**Substitution energy, density of states near the Fermi level and distance to the site's neighbours of point defects in crystals that contain nickel**

Calculated substitution energy, density of states near the Fermi level and distance to the site's neighbours of 8 point defects in crystals that contain nickel (PBE, the unnamed code).

| crystal | crystal structure | defect | substitution energy (eV) | DOS within 0.4 eV of the Fermi level (states/eV per atom) | mean distance to neighbours (Å) |
|---|---|---|---|---|---|
| Co2NiSi6 | P-3m1 | As-doped, cell of 36 atoms | 1.0 | 0.239 | 2.35 |
| Co4NiSi10 | R-3m | Ge-doped, cell of 45 atoms | 0.6 | 0.292 | 2.37 |
| NiGe | Pnma | Al-doped, cell of 32 atoms | -0.4 | 0.331 | 2.47 |
| Ni2PdPtSi4 | Pm | Co-doped, cell of 32 atoms | 0.1 | 0.298 | 2.51 |
| Ni4Si3Ge | Pm | As-doped, cell of 32 atoms | 0.6 | 0.328 | 2.52 |
| Ti2CoNiSi8 | Cmmm | Mn-doped, cell of 24 atoms | 1.2 | 0.377 | 2.55 |
| FeNi4 | I4/m | Ag-doped, cell of 30 atoms | 1.2 | 1.142 | 2.59 |
| TiNiSi2 | Pmmm | In-doped, cell of 32 atoms | 1.1 | 0.542 | 2.81 |

Where the density of states near the Fermi level is higher, the distance to the site's neighbours is mostly larger as well. Al-doped NiGe is an exception: its density of states near the Fermi level is higher than that of Co-doped Ni2PdPtSi4 (0.331 states/eV per atom against 0.298 states/eV per atom), yet its distance to the site's neighbours is smaller (2.47 Å against 2.51 Å). The mean distance to the site's neighbours is 2.42 Å among the 3 crystals that contain cobalt and 2.58 Å among the others. The distance to the site's neighbours ranges from 2.35 Å for As-doped Co2NiSi6 to 2.81 Å for In-doped TiNiSi2.

The energies given are for neutral defects, taking the pure elements as the source and sink of atoms.